The mean nearest-neighbour distance and formation energy were calculated for 9 crystals of three elements. The method is PBEsol. The program is VASP. The calculations do not give the mean atomic mass. The formula does.

| crystal | structure | mean atomic mass (u) | mean nearest-neighbour distance (Å) | formation energy (eV/atom) |
|---|---|---|---|---|
| VSbO4 | P4/nbm | 39.45 | 1.85 | -1.914 |
| Sn2Sb2O7 | Fd-3m | 53.90 | 2.12 | -1.480 |
| Ga2TeSe2 | I4_1md | 85.00 | 2.45 | -0.470 |
| GdMg2Ni9 | R-3m | 61.17 | 2.48 | -0.268 |
| Na2Ti3Cl8 | R3m | 36.40 | 2.48 | -1.643 |
| Ta2Co5Ir | Amm2 | 106.10 | 2.49 | -0.330 |
| Al4Ni2Mo3 | C222 | 57.02 | 2.54 | -0.024 |
| CaMgSi | P-6m2 | 30.82 | 2.84 | -0.260 |
| CaYMg4 | P-6m2 | 37.70 | 3.17 | -0.095 |

The mean nearest-neighbour distance is largest for CaYMg4 (3.17 Å) and smallest for VSbO4 (1.85 Å). Crystals with a larger mean nearest-neighbour distance mostly have a higher formation energy. Na2Ti3Cl8 is an exception. Its mean nearest-neighbour distance is larger than that of Ga2TeSe2 (2.48 Å against 2.45 Å). But its formation energy is lower: -1.643 eV/atom against -0.470 eV/atom. Ga2TeSe2 and Na2Ti3Cl8 are close in mean nearest-neighbour distance (2.45 Å and 2.48 Å). They are far apart in formation energy (-0.470 eV/atom and -1.643 eV/atom).